The table lists the net spin moments per atom of 11 crystals that contain cobalt, calculated with LDA in FLEUR. All crystal structures used here come from an earlier relaxation with PBE. The mean atomic mass is not a calculated result but follows from the formula.

| crystal | structure | mean atomic mass (u) | net moment per atom (μB) |
|---|---|---|---|
| CoO | I-4m2 | 37.5 | 0.000 |
| TiCo4W | F-43m | 77.9 | 0.000 |
| TiNbCo4 | F-43m | 62.8 | 0.000 |
| MnCoPd2 | Pmmm | 81.7 | 0.000 |
| Co3SnC | Pm-3m | 61.5 | 0.175 |
| Ta2CoMo | Heusler | 129.2 | 0.205 |
| Ta2CoW | Heusler | 151.2 | 0.208 |
| CoNiMo | I4mm | 71.2 | 0.257 |
| CsCoCl3 | P6_3/mmc | 59.6 | 0.600 |
| Co2NiAg | P4mm | 71.1 | 0.927 |
| Co2NiRh | P3m1 | 69.9 | 1.130 |

Within this set, net spin moment per atom and mean atomic mass appear unrelated. For the 3 crystals that contain nickel, the mean net spin moment per atom is 0.771 μB, compared with 0.148 μB for all other entries.